Crystals that contain sulfur and their calculated Debye temperature and shear modulus

Each of the 7 crystals that contain sulfur in the table was calculated with PET-OMat-S using UPET 0.3.1, and the columns give their Debye temperature and shear modulus.

```
crystal	elastic Debye temperature (K)	shear modulus (GPa)
Zn4Se3S (P3m1)	281.7	27.9
Mg2TeS (R3m)	231.7	13.6
PdPt3S4 (Fmmm)	232.3	30.5
Cd4SnSe3S2 (R-3m)	239.7	26.2
MgZnCd2Te3S (P1)	193.3	16.1
Zn2Cd3Te2Se2S (Cm)	201.2	18.0
CaCu2SnSe3S (Cm)	188.9	12.4
```

On the whole, the shear modulus is higher where the Debye temperature is higher. Zn4Se3S and PdPt3S4 show that the rule can fail. The Debye temperature is higher for Zn4Se3S (281.7 K) than for PdPt3S4 (232.3 K), whereas the shear modulus is lower for Zn4Se3S (27.9 GPa) than for PdPt3S4 (30.5 GPa). The mean shear modulus is 15.9 GPa for the 3 crystals that contain tellurium and 24.2 GPa for all other crystals in the table. The highest shear modulus in the table belongs to PdPt3S4 (30.5 GPa), the lowest to CaCu2SnSe3S (12.4 GPa). Although the Debye temperature is almost equal for Mg2TeS (231.7 K) and PdPt3S4 (232.3 K), the shear modulus differs markedly, 13.6 GPa against 30.5 GPa.